Below are 11 films that contain hafnium. For each, minimum direct gap, ionisation energy, electron affinity and mean nearest-neighbour distance were computed with PBEsol in Quantum ESPRESSO 7.5.

| crystal | crystal structure | film | minimum direct gap (eV) | ionisation energy (eV) | electron affinity (eV) | mean nearest-neighbour distance (Å) |
|---|---|---|---|---|---|---|
| Hf3W2O10(001) | – | 8 Å, W at the surface | 0.350 | 3.77 | 3.6 | 1.930 |
| HfPtGe(110) | half-Heusler | 4.3 Å | 0.251 | 4.18 | 4.0 | 2.552 |
| Sr2HfTiO6(100) | I4/m | 5.6 Å | 3.620 | 5.40 | 1.8 | 2.005 |
| HfSiO4(110) | F-43m | 11.7 Å | 0.942 | 5.50 | 4.6 | 1.671 |
| HfSO(001) | P2_13 | 5.6 Å | 2.735 | 5.70 | 3.1 | 2.099 |
| HfO2(100) | P4_2/nmc | 10.7 Å | 3.824 | 5.71 | 1.9 | 2.024 |
| Y2HfSiO7(010) | Cm | 9.2 Å | 4.028 | 5.73 | 1.8 | 1.849 |
| HfSnS4(010) | Pc | 18.9 Å | 0.544 | 6.01 | 5.5 | 2.508 |
| ZrHfO4(001) | P2_1/c | 5.4 Å | 3.595 | 6.75 | 3.2 | 1.962 |
| HfMoO5(100) | Pmn2_1 | 5.7 Å | 2.375 | 6.87 | 4.5 | 1.826 |
| HfSnO4(010) | P2_1/m | 3.5 Å | 2.867 | 7.78 | 4.9 | 1.983 |

Crystals with a larger electron affinity tend to have a smaller minimum direct gap. Exceptions exist. Take HfSnO4(010): its electron affinity, 4.9 eV, is larger than that of Hf3W2O10(001), 3.6 eV. Yet its minimum direct gap, 2.867 eV, is larger than that of Hf3W2O10(001), 0.350 eV.